Crystals that contain silver compared by elastic constant C13, density and mean nearest-neighbour distance

The rows hold 12 crystals that contain silver. Their elastic constant C13, density and mean nearest-neighbour distance are calculated values, obtained with MACE-MPA-0 in MACE.

```
crystal              C13 (GPa)  density (g/cm³)  mean nearest-neighbour distance (Å)
Ni3Ag2Au (P-3m1)            65             11.3                               2.6459
Li7AgO4 (R-3m)              22              2.3                               1.8619
ScAgS2 (R-3m)               50              4.6                               2.6552
In3AgO2 (R-3m)              37              6.1                               2.1700
Na7AgO4 (R-3m)              25              2.2                               2.1529
NaAgBrCl (R3m)              19              4.1                               2.8648
InCoAgPd3 (P3m1)            80             10.3                               2.6978
LaAg3Si2 (P6/mmm)           64              7.2                               2.8026
Al2Cu2Ag2Au3 (P3m1)         88             11.5                               2.6563
Ag3Ir3Sb2 (P4mm)            86             13.4                               2.8085
Co3Ag5PdSn3 (P3m1)          66              9.6                               2.6955
Hf12CoAgBi4 (P-62m)         87             13.3                               2.8258
```

No crystal in the table exceeds Al2Cu2Ag2Au3 in elastic constant C13, at 88 GPa. None falls below NaAgBrCl, at 19 GPa. Elastic constant C13 and density go together, as a rule. A higher elastic constant C13 mostly comes with a higher density.

Na7AgO4 breaks the tendency. With 25 GPa, its elastic constant C13 is higher than the 19 GPa of NaAgBrCl. Its density of 2.2 g/cm³ is lower than the 4.1 g/cm³ of NaAgBrCl. The mean elastic constant C13 is 28 GPa for the 3 crystals that contain oxygen, and 67 GPa for the rest.